Crystals that contain aluminium: longitudinal speed of sound, mean nearest-neighbour distance, Debye temperature and shear modulus

The table lists longitudinal speed of sound, mean nearest-neighbour distance, Debye temperature and shear modulus for 10 crystals that contain aluminium. All values were obtained from PET-OMat-S calculations in UPET 0.3.1.

| crystal | longitudinal speed of sound (km/s) | mean nearest-neighbour distance (Å) | elastic Debye temperature (K) | shear modulus (GPa) |
|---|---|---|---|---|
| ScAl2InN4 (R3m) | 8.3 | 2.15 | 733 | 126 |
| Nb4AlN5 (C2/m) | 7.5 | 2.10 | 616 | 122 |
| AlFe2SbO6 (R3) | 7.1 | 1.98 | 572 | 79 |
| YAl2 (cubic Laves) | 6.4 | 2.95 | 478 | 62 |
| Al5Ni (C2/m) | 6.4 | 2.66 | 429 | 36 |
| Al4In2As5P (Cm) | 5.1 | 2.47 | 330 | 35 |
| Al2CuPSe2 (I-4m2) | 5.4 | 2.40 | 348 | 33 |
| Al2SbAs (P3m1) | 5.1 | 2.55 | 318 | 32 |
| AlInAs2 (R3m) | 4.6 | 2.53 | 288 | 31 |
| AlGaSbN (Pmm2) | 4.4 | 2.15 | 278 | 25 |

Shear moduli range from 25 GPa for AlGaSbN to 126 GPa for ScAl2InN4. Crystals with a higher shear modulus tend to have a higher Debye temperature as well. For Al4In2As5P and Al2CuPSe2, the trend is reversed: 35 GPa against 33 GPa in shear modulus, but 330 K against 348 K in Debye temperature, so the Debye temperature of Al4In2As5P is lower. The 3 crystals that contain nitrogen have a mean shear modulus of 91 GPa, the others 44 GPa.